**Computed values for crystals that contain cobalt: shear modulus, bulk modulus, mean nearest-neighbour distance and density**

Calculated shear modulus, bulk modulus, mean nearest-neighbour distance and density are given for 14 crystals that contain cobalt. The calculations were done with MACE-MPA-0 in MACE.

| crystal | structure | shear modulus (GPa) | bulk modulus (GPa) | mean nearest-neighbour distance (Å) | density (g/cm³) |
|---|---|---|---|---|---|
| Co5NiIr2 | C2/m | 129.64 | 237 | 2.56 | 12.7 |
| Mn2Fe2CoNiPt2 | C2/m | 82.72 | 173 | 2.62 | 11.6 |
| CoMo7 | Cmmm | 91.06 | 274 | 2.68 | 10.0 |
| Co2Rh | C2/m | 109.35 | 212 | 2.54 | 9.9 |
| HfAlCo2 | P4/mmm | 80.11 | 175 | 2.59 | 9.9 |
| TiTaNb2Co8 | R3m | 72.34 | 221 | 2.51 | 9.7 |
| Fe2CoPd | Amm2 | 54.37 | 156 | 2.55 | 9.0 |
| Ti2Nb2CoRu3 | Fmmm | 48.17 | 203 | 2.69 | 8.9 |
| Al4CoPtRu2 | Cmmm | 107.09 | 200 | 2.56 | 8.8 |
| Co2NiPdGe4 | Pm | 58.60 | 133 | 2.38 | 8.5 |
| CdCoO2 | Pmmm | 52.69 | 133 | 2.17 | 6.9 |
| CoPdRu2Si8 | R3m | 11.04 | 156 | 2.39 | 5.5 |
| YTi2CoH6 | Amm2 | 45.27 | 111 | 1.83 | 4.8 |
| CaCoSO | Cmcm | 26.74 | 76 | 2.20 | 3.8 |

At the top of the range in density stands Co5NiIr2, with 12.7 g/cm³. At the bottom stands CaCoSO, with 3.8 g/cm³. The density and the shear modulus tend to rise together. A higher density is mostly found with a higher shear modulus. Against this tendency, the shear modulus of HfAlCo2 (80.11 GPa) is lower than that of Al4CoPtRu2 (107.09 GPa), although HfAlCo2 has a higher density (9.9 g/cm³ against 8.8 g/cm³). The tendency is likewise broken by Mn2Fe2CoNiPt2 and Co2Rh. For Mn2Fe2CoNiPt2, a density of 11.6 g/cm³ is obtained. For Co2Rh, 9.9 g/cm³ is obtained. So Mn2Fe2CoNiPt2 has the higher density. Its shear modulus of 82.72 GPa is still lower than that of Co2Rh (109.35 GPa). A close pair in density is formed by Ti2Nb2CoRu3 and Al4CoPtRu2, with 8.9 g/cm³ and 8.8 g/cm³. In shear modulus they are clearly apart: 48.17 GPa and 107.09 GPa. Averaged over the 3 crystals that contain nickel, the density is 10.9 g/cm³. Averaged over the others, it is 7.9 g/cm³.